The table collects PET-OMAD-S results from UPET for the shear modulus, mean nearest-neighbour distance and bulk modulus of 13 crystals of space group Fm-3m.

\begin{tabular}{lrrr}
\hline
crystal & shear modulus (GPa) & mean nearest-neighbour distance (Å) & bulk modulus (GPa) \\
\hline
Sr6SnO8 & 51.80 & 2.34 & 89.11 \\
Sc6In2CN & 82.84 & 2.41 & 103.46 \\
V3Mo & 25.07 & 2.60 & 186.34 \\
Cu6AuPt & 57.11 & 2.61 & 171.92 \\
VMo3 & 82.58 & 2.67 & 240.49 \\
VW3 & 99.55 & 2.69 & 265.62 \\
NbW3 & 98.28 & 2.75 & 257.51 \\
Li3Ag & 8.35 & 2.76 & 26.35 \\
Li3Bi & 19.14 & 2.88 & 27.67 \\
LiMg3 & 15.22 & 3.02 & 30.74 \\
LaYSn6 & 14.20 & 3.32 & 57.73 \\
SrYPb6 & 17.10 & 3.45 & 45.59 \\
Na3Li & 2.26 & 3.47 & 9.04 \\
\hline
\end{tabular}

The mean nearest-neighbour distance ranges from 2.34 Å for Sr6SnO8 to 3.47 Å for Na3Li. In most cases, the crystal with the higher shear modulus has the smaller mean nearest-neighbour distance. Compared with Sr6SnO8, VW3 has a higher shear modulus (99.55 GPa against 51.80 GPa) but a larger mean nearest-neighbour distance (2.69 Å against 2.34 Å), contrary to the trend. Another exception involves NbW3 and V3Mo. The shear modulus of NbW3 is higher, at 98.28 GPa compared with 25.07 GPa, but its mean nearest-neighbour distance of 2.75 Å is larger than the 2.60 Å of V3Mo.